Here you find 19 crystals of the Cu3Au type, each with its longitudinal speed of sound, elastic constant C12, shear modulus and volume per atom. These numbers come from PBE calculations run in SIESTA.

```
crystal  longitudinal speed of sound (km/s)  C12 (GPa)  shear modulus (GPa)  volume per atom (Å³)
Ru3W                                    6.2        242               168.93                 14.42
PtIr3                                   4.9        236               157.11                 14.76
Ru3Mo                                   6.7        233               160.68                 14.33
TaIr3                                   5.4        230               205.56                 15.11
NbIr3                                   5.6        225               199.35                 15.03
CdPt3                                   3.8        170                48.38                 16.51
GaPt3                                   4.2        167                75.61                 15.40
Ni3Pt                                   4.9        159                85.95                 12.21
FeNi3                                   5.8        148                84.72                 11.11
AlAu3                                   3.4        129                23.57                 17.30
CuAu3                                   3.2        123                26.79                 16.68
Zn3Mo                                   5.7        113                91.63                 14.15
NiAg3                                   3.9        105                28.55                 16.13
Ti3Ag                                   4.9        104                20.47                 17.20
MgAu3                                   3.2        103                26.41                 17.96
HfAg3                                   3.5        102                21.58                 19.13
Al3Co                                   7.1         94                61.75                 13.65
Mg3Bi                                   3.6         34                14.91                 24.72
Li3Cu                                   4.7         28                14.31                 15.11
```

Looking at the volume per atom column, the values range from 11.11 Å³ for FeNi3 up to 24.72 Å³ for Mg3Bi. The longitudinal speed of sound and the volume per atom tend to move in opposite directions: where the longitudinal speed of sound is higher, the volume per atom is usually smaller. This does not hold for Ru3W and Ni3Pt. The longitudinal speed of sound of Ru3W is higher (6.2 km/s against 4.9 km/s), but its volume per atom of 14.42 Å³ is larger than the 12.21 Å³ of Ni3Pt. The tendency also breaks down for Mg3Bi and CuAu3. Although Mg3Bi has a higher longitudinal speed of sound than CuAu3, 3.6 km/s versus 3.2 km/s, its volume per atom of 24.72 Å³ is larger than the 16.68 Å³ of CuAu3. Averaged over the 3 crystals that contain nickel, the volume per atom is 13.15 Å³. For the remaining crystals the mean is 16.34 Å³.